## Band gaps of crystals of three elements

The band gaps of 14 crystals of three elements were calculated with HSE06 in VASP, and the results are collected in the following table. The calculations were done on structures relaxed beforehand with a separate method, PBEsol. The mean atomic mass is fixed by the formula, so it is not among the calculated results.

```json
[
  {"crystal": "AlInO2 (P6_3/mmc)", "band gap (eV)": 0.0, "mean atomic mass (u)": 43.4},
  {"crystal": "Sn2Sb2Te5 (P-1)", "band gap (eV)": 0.3, "mean atomic mass (u)": 124.3},
  {"crystal": "AgAu2N (P4/mmm)", "band gap (eV)": 0.6, "mean atomic mass (u)": 129.0},
  {"crystal": "CdHg3S4 (P-43m)", "band gap (eV)": 0.9, "mean atomic mass (u)": 105.3},
  {"crystal": "KZnAs (P6_3/mmc)", "band gap (eV)": 1.3, "mean atomic mass (u)": 59.8},
  {"crystal": "NbCu3O4 (P-43m)", "band gap (eV)": 1.9, "mean atomic mass (u)": 43.4},
  {"crystal": "Sc3InN4 (P-6m2)", "band gap (eV)": 2.4, "mean atomic mass (u)": 38.2},
  {"crystal": "Y2Se2O (Pnma)", "band gap (eV)": 2.6, "mean atomic mass (u)": 70.4},
  {"crystal": "Zn2CdS3 (Imm2)", "band gap (eV)": 2.9, "mean atomic mass (u)": 56.6},
  {"crystal": "KCu3O2 (R-3m)", "band gap (eV)": 3.0, "mean atomic mass (u)": 43.6},
  {"crystal": "YCO (C2/m)", "band gap (eV)": 4.3, "mean atomic mass (u)": 39.0},
  {"crystal": "ZrTiO4 (P2_12_12)", "band gap (eV)": 4.4, "mean atomic mass (u)": 33.8},
  {"crystal": "AlGaO3 (R-3c)", "band gap (eV)": 4.8, "mean atomic mass (u)": 28.9},
  {"crystal": "SrCaO2 (P4/mmm)", "band gap (eV)": 4.9, "mean atomic mass (u)": 39.9}
]
```

- The band gap is largest for SrCaO2, at 4.9 eV, and smallest for AlInO2, at 0.0 eV.
- If we order the crystals by band gap, the mean atomic mass mostly decreases along the list, so a larger band gap tends to come with a lower mean atomic mass.
- Y2Se2O and AlInO2 go against this tendency. Y2Se2O has the larger band gap (2.6 eV against 0.0 eV), yet its mean atomic mass is higher: 70.4 u against 43.4 u.
- We find another departure from the pattern in KCu3O2 and Sc3InN4. With 3.0 eV, the band gap of KCu3O2 is larger than the 2.4 eV of Sc3InN4, and yet the mean atomic mass of KCu3O2, 43.6 u, is higher than that of Sc3InN4, 38.2 u.
- Taking the 8 crystals that contain oxygen as one group, we find a mean band gap of 3.2 eV, and for all other crystals 1.4 eV.